### Results for crystals that contain titanium: effective electron mass and band gap

The table lists the effective electron mass and band gap of 8 crystals that contain titanium, which we calculate with LDA in CP2K. We first relax all structures with PBEsol and then run the calculations on them. We take the mean atomic mass directly from the formula, not from the calculations.

| crystal | electron mass (mₑ) | mean atomic mass (u) | band gap (eV) |
|---|---|---|---|
| TiCoSb (half-Heusler) | 2.120 | 76.19 | 1.1 |
| ZrTi2O6 (C2) | 1.198 | 31.44 | 3.6 |
| NaLaTiSnO6 (P4/mmm) | 0.643 | 42.45 | 1.8 |
| NaLaTiSnO6 (P4mm) | 0.628 | 42.45 | 1.8 |
| NaLaTi2O6 (P4/mmm) | 0.561 | 35.36 | 1.8 |
| CaTi2SnO6 (Fm-3m) | 0.542 | 35.05 | 1.4 |
| CaTi2GeO6 (Fm-3m) | 0.530 | 30.44 | 1.8 |
| Mg2ZrTiO6 (I4mm) | 0.507 | 28.37 | 2.8 |

Crystals with a higher mean atomic mass mostly have a larger effective electron mass as well. A case that does not fit is the comparison of NaLaTiSnO6 (P4mm) (mean atomic mass 42.45 u, effective electron mass 0.628 mₑ) with ZrTi2O6 (mean atomic mass 31.44 u, effective electron mass 1.198 mₑ), where the higher mean atomic mass is accompanied by a smaller effective electron mass. TiCoSb gives the largest effective electron mass, 2.120 mₑ. At the other end, Mg2ZrTiO6 gives 0.507 mₑ.